### Crystals that contain titanium: volumes per atom

Here are volumes per atom for 21 crystals that contain titanium. None of these are measured. They were calculated with PBEsol+D3 in GPAW. The mean atomic mass is not a calculated result. It follows from the formula.

\begin{tabular}{lrrr}
\hline
crystal & structure & volume per atom (Å³) & mean atomic mass (u) \\
\hline
TiSe & NiAs type & 16.18 & 63.4 \\
TiTe2 & CdI2 type & 24.41 & 101.0 \\
Ti3Ta & Fm-3m & 16.07 & 81.1 \\
TiAl & WC type & 15.68 & 37.4 \\
BaTiO3 & P4mm & 12.60 & 46.6 \\
TiAu & WC type & 15.87 & 122.4 \\
TiO & Pm-3m & 10.84 & 31.9 \\
Ti3Nb & Cu3Au type & 16.26 & 59.1 \\
TiO & WC type & 9.34 & 31.9 \\
TiNCl & Pmmn & 15.87 & 32.4 \\
TiNb & Cmmm & 16.20 & 70.4 \\
TiSe2 & CdI2 type & 19.88 & 68.6 \\
Ti3Pt & Pm-3n & 14.81 & 84.7 \\
Ti2Co & cubic Laves & 13.52 & 51.6 \\
Ti2O & CdI2 type & 11.68 & 37.2 \\
TiAu & P4/nmm & 16.00 & 122.4 \\
Ti3Sn & Fm-3m & 16.63 & 65.6 \\
TiSi & Cmmm & 13.65 & 38.0 \\
Ti3Al & Fm-3m & 15.58 & 42.6 \\
TiAl3 & Pmm2 & 15.47 & 32.2 \\
TiCo & CsCl type & 12.30 & 53.4 \\
\hline
\end{tabular}

Crystals with a higher mean atomic mass mostly have a larger volume per atom as well. TiCo and TiNCl are one exception. The mean atomic mass of TiCo is higher (53.4 u against 32.4 u). But its volume per atom is smaller (12.30 Å³ against 15.87 Å³). TiAu (WC type) versus Ti3Sn is likewise an exception. Mean atomic mass: 122.4 u for TiAu (WC type), 65.6 u for Ti3Sn. So TiAu (WC type) has the higher mean atomic mass. Volume per atom: 15.87 Å³ for TiAu (WC type), 16.63 Å³ for Ti3Sn. So its volume per atom is smaller. The mean atomic mass of TiO (WC type) is 31.9 u. For TiAl3, it is 32.2 u, nearly the same. But the volume per atom values are 9.34 Å³ and 15.47 Å³. The mean volume per atom is 11.12 Å³ for the 4 crystals that contain oxygen, and 16.14 Å³ for the others. The volume per atom ranges from 9.34 Å³ for TiO (WC type) to 24.41 Å³ for TiTe2.